### Status of the Fermi velocity and volume per atom calculations for crystals that contain titanium

This report covers 15 crystals that contain titanium. For each of them I calculated the Fermi velocity and volume per atom with LDA in VASP 6.6.1, and the table gives the values.

| crystal | structure | mean Fermi velocity (×10⁵ m/s) | volume per atom (Å³) |
|---|---|---|---|
| TiMoN2 | P-6m2 | 2.77 | 9.4 |
| TiMoN2 | P-3m1 | 3.71 | 9.4 |
| TiWN2 | R-3m | 6.32 | 9.5 |
| HfTiN2 | R-3m | 6.74 | 10.2 |
| TiNi2Pt | Heusler | 2.71 | 12.4 |
| TiAl2Ni | P4/mmm | 3.83 | 13.3 |
| Ti2CuAu | P4mm | 4.03 | 14.7 |
| Ti3Ga | I4/mmm | 2.63 | 15.2 |
| TiWSi2 | R-3m | 4.00 | 15.4 |
| TiNbAl2 | Heusler | 3.36 | 15.7 |
| TiNbGe2 | Amm2 | 5.12 | 16.0 |
| Ti2SiGe | P-6m2 | 3.00 | 16.5 |
| HfTiGe2 | P-6m2 | 3.92 | 16.8 |
| ZrTiGe2 | Amm2 | 3.56 | 16.8 |
| Ti2Cd | I4/mmm | 2.96 | 17.0 |

I looked for a trend between volume per atom and Fermi velocity but found none that is clear in these data. I split the table: the mean volume per atom is 9.6 Å³ for the 4 crystals that contain nitrogen and 15.4 Å³ for the remaining ones. TiMoN2 (P-6m2) and TiWN2 have nearly the same volume per atom (9.4 Å³ and 9.5 Å³), yet their Fermi velocity differs clearly, at 2.77 ×10⁵ m/s against 6.32 ×10⁵ m/s. With LDA, the calculated volumes tend to be slightly smaller than measured, so the densities come out slightly too high.